Crystals of two elements: mean nearest-neighbour distance, density and band gap

The table lists the mean nearest-neighbour distance, density and band gap of 11 crystals of two elements, calculated with HSE06+D3(BJ) in VASP. The column for mean atomic mass is derived from the formula alone.

\begin{tabular}{lrrrrr}
\hline
crystal & structure & mean atomic mass (u) & mean nearest-neighbour distance (Å) & density (g/cm³) & band gap (eV) \\
\hline
SiO2 & CdI2 type & 20.0 & 1.78 & 3.652 & 8.58 \\
CrO2 & R3m & 28.0 & 1.87 & 5.023 & 0.66 \\
CdSe & wurtzite & 95.7 & 2.62 & 5.724 & 1.67 \\
Se2C & rutile & 56.7 & 1.68 & 3.215 & 2.86 \\
CdSe & NiAs type & 95.7 & 2.81 & 7.158 & 1.05 \\
MoO2 & R3m & 42.6 & 2.01 & 6.553 & 1.14 \\
WO2 & R3m & 71.9 & 2.02 & 10.857 & 1.62 \\
InSe & R3m & 96.9 & 2.62 & 5.729 & 1.15 \\
CdSe & P6\_3/mmc & 95.7 & 2.62 & 6.018 & 1.23 \\
TiO2 & R3m & 26.6 & 1.98 & 4.090 & 1.86 \\
H4C5 & P2\_1/c & 7.1 & 1.12 & 1.285 & 3.94 \\
\hline
\end{tabular}

A higher density mostly goes with a smaller band gap. WO2 has a higher density than CrO2, 10.857 g/cm³ against 5.023 g/cm³, but a larger band gap, 1.62 eV against 0.66 eV. This runs against the trend.

Of all entries, the band gap is largest for SiO2, at 8.58 eV, and smallest for CrO2, at 0.66 eV. Within one group, the band gap rises with each heavier member of the series CrO2 0.66 eV, MoO2 1.14 eV, WO2 1.62 eV.